The Debye temperature and volume per atom of crystals of space group P3m1 from calculation

We start with 7 crystals of space group P3m1. Their Debye temperature and volume per atom were calculated with PET-OMAD-S in UPET 0.3.1, and the table shows the results. Unlike the other columns, the mean atomic mass needs no calculation of this kind, since it is fixed by the formula.

```
crystal,elastic Debye temperature (K),mean atomic mass (u),volume per atom (Å³)
InAg3Au3Sn,154.51,143.51,18.1
Cu2TeS,165.57,71.69,20.2
CsKSn2P2,201.52,78.56,30.6
Ga3SbAsP,298.22,72.80,23.6
AlCuAg,355.29,66.13,14.6
VGaC2,457.44,36.17,11.7
Al3GaIn4N8,492.89,45.13,13.0
```

The Debye temperature ranges from 154.51 K for InAg3Au3Sn up to 492.89 K for Al3GaIn4N8. Crystals with a higher mean atomic mass tend to have a lower Debye temperature, although the trend is not strict. Not every pair follows this pattern. Compare CsKSn2P2 and Cu2TeS: CsKSn2P2 has the higher mean atomic mass, 78.56 u to 71.69 u, and still its Debye temperature, 201.52 K, is higher than the 165.57 K of Cu2TeS. The 3 crystals that contain gallium have a mean Debye temperature of 416.18 K, while the rest average 219.22 K. Calculations of this kind do not tell us whether all of these crystals can actually be made, and some of them exist only on paper.